Crystals of space group R-3m that contain hydrogen: densities of states near the Fermi level

Calculations with r2SCAN in VASP give the densities of states near the Fermi level for the 8 crystals of space group R-3m that contain hydrogen in the table below. The atomic positions and cell shapes come from an earlier relaxation with PBEsol. Note the difference in origin: the mean atomic mass follows from the formula, while the other values were calculated.

```
crystal  DOS within 0.2 eV of the Fermi level (states/eV per atom)  mean atomic mass (u)
ScTiH4                                                        0.30                    16
ZrCuH6                                                        0.16                    20
ScZrH4                                                        0.22                    23
Ti2HC                                                         0.55                    27
ZrNbH4                                                        0.34                    31
NbSnH4                                                        0.40                    36
Zr2HC                                                         0.47                    49
Hf2HC                                                         0.48                    92
```

Of all the crystals in the table, Ti2HC has the highest density of states near the Fermi level, 0.55 states/eV per atom, and ZrCuH6 the lowest, 0.16 states/eV per atom. If we compare two crystals, the one with the higher density of states near the Fermi level will in most cases also have the higher mean atomic mass. Ti2HC and NbSnH4 go against the tendency. Although the density of states near the Fermi level of Ti2HC is higher (0.55 states/eV per atom versus 0.40 states/eV per atom), its mean atomic mass is lower than that of NbSnH4 (27 u versus 36 u). The series Ti2HC 0.55 states/eV per atom, Zr2HC 0.47 states/eV per atom, Hf2HC 0.48 states/eV per atom differs in one element only, taken from successive rows of one group. The density of states near the Fermi level shows no steady trend along it. If we take the 3 crystals that contain carbon, their density of states near the Fermi level averages 0.50 states/eV per atom. For the rest of the table the average is 0.28 states/eV per atom.